## Crystals that contain hydrogen: band gaps

Calculated values (PBE0@PBE, GPAW) of the band gaps are tabulated for 7 crystals that contain hydrogen. Geometries: relaxed earlier with PBE. Values of mean atomic mass follow directly from the chemical formula.

```
crystal	structure	mean atomic mass (u)	band gap (eV)
Na2SbH2Br	Pm	41.61	1.7
Cs4HBr2F	Cmmm	88.93	4.9
GaHO2	Pmn2_1	25.68	5.4
Na2SbH2I	Pm	49.44	1.8
CaHBr	P6_3/mmc	40.33	5.2
AlHO2	Pmn2_1	15.00	8.2
InHO2	Pmn2_1	36.96	4.0
```

The band gap of AlHO2, 8.2 eV, is the largest band gap in the table. At the other end stands Na2SbH2Br with 1.7 eV. A tendency is seen for the mean atomic mass to be lower in crystals whose band gap is larger.

Against the tendency, the mean atomic mass of Cs4HBr2F is higher than that of Na2SbH2Br (88.93 u against 41.61 u), although Cs4HBr2F has the larger band gap (4.9 eV against 1.7 eV). The band gap falls step by step along AlHO2 8.2 eV, GaHO2 5.4 eV, InHO2 4.0 eV, where only one element changes, down its group. Mean band gap: 5.9 eV for the 3 crystals that contain oxygen, 3.4 eV for all others.